Elastic constant C11 and lattice parameter a for a set of crystals with the zinc-blende structure

The values of elastic constant C11 and lattice parameter a in this table are calculated, not measured. They come from SevenNet-l3i5 runs in SevenNet 0.13.0 for 9 crystals with the zinc-blende structure. Unlike the other columns, the mean atomic mass follows directly from the formula.

| crystal | C11 (GPa) | mean atomic mass (u) | a (Å) |
|---|---|---|---|
| TaGe | 89.62 | 126.79 | 5.8381 |
| InSb | 49.42 | 118.29 | 6.6450 |
| GeSn | 73.63 | 95.67 | 6.1391 |
| CdS | 65.21 | 72.23 | 5.9405 |
| InN | 160.19 | 64.41 | 5.0591 |
| AlAs | 92.50 | 50.95 | 5.7348 |
| ZnS | 93.61 | 48.72 | 5.4503 |
| BAs | 187.19 | 42.87 | 4.8201 |
| TiC | 216.97 | 29.94 | 4.7318 |

- TiC has the highest elastic constant C11 in the table, at 216.97 GPa. InSb has the lowest, at 49.42 GPa.
- The elastic constant C11 tends to fall as the lattice parameter a rises. Some crystals do not follow this.
- GeSn has a larger lattice parameter a than CdS, at 6.1391 Å against 5.9405 Å. Yet its elastic constant C11 is higher, at 73.63 GPa against 65.21 GPa.